**Computed minimum optical phonon frequency, Poisson's ratio and volume per atom for crystals of space group Cm**

Below are 12 crystals of space group Cm with their minimum optical phonon frequency, Poisson's ratio and volume per atom. The values come from calculations with SevenNet-0, run in SevenNet. The mean atomic mass is fixed by the formula. It is not an output of the calculations.

<table>
<tr><th>crystal</th><th>min. optical phonon at Γ (cm⁻¹)</th><th>mean atomic mass (u)</th><th>Poisson's ratio</th><th>volume per atom (Å³)</th></tr>
<tr><td>Mg2Al3InO8</td><td>113.3</td><td>27</td><td>0.3258</td><td>10.752</td></tr>
<tr><td>NiCu2Ag</td><td>83.8</td><td>73</td><td>0.3926</td><td>13.123</td></tr>
<tr><td>Y2SiGeO7</td><td>92.4</td><td>36</td><td>0.3302</td><td>14.001</td></tr>
<tr><td>Lu2HfSiO7</td><td>77.5</td><td>61</td><td>0.3300</td><td>14.190</td></tr>
<tr><td>Y2HfGeO7</td><td>93.8</td><td>49</td><td>0.3446</td><td>15.497</td></tr>
<tr><td>TaNb2Al7Cu2</td><td>75.8</td><td>57</td><td>0.3779</td><td>15.508</td></tr>
<tr><td>TaNbAsP</td><td>81.7</td><td>95</td><td>0.3386</td><td>17.011</td></tr>
<tr><td>Al3GaSe6</td><td>46.9</td><td>62</td><td>0.3148</td><td>22.887</td></tr>
<tr><td>AlIn2As3</td><td>48.0</td><td>80</td><td>0.3113</td><td>27.489</td></tr>
<tr><td>Sc2Ge2Te5</td><td>31.6</td><td>97</td><td>0.2783</td><td>29.738</td></tr>
<tr><td>In3SbAsP</td><td>47.6</td><td>95</td><td>0.3410</td><td>30.590</td></tr>
<tr><td>Zn5HgTe6</td><td>34.8</td><td>108</td><td>0.3445</td><td>30.611</td></tr>
</table>

At 113.3 cm⁻¹, the minimum optical phonon frequency of Mg2Al3InO8 is the highest here. The minimum optical phonon frequency of Sc2Ge2Te5, 31.6 cm⁻¹, is the lowest. In general, the larger the volume per atom, the lower the minimum optical phonon frequency. This does not hold for Y2HfGeO7 and NiCu2Ag. Y2HfGeO7 has the larger volume per atom of the two, 15.497 Å³ against 13.123 Å³. Its minimum optical phonon frequency of 93.8 cm⁻¹ is higher than the 83.8 cm⁻¹ of NiCu2Ag. Averaged over the 4 crystals that contain oxygen, the minimum optical phonon frequency is 94.2 cm⁻¹. For the others it is 56.3 cm⁻¹.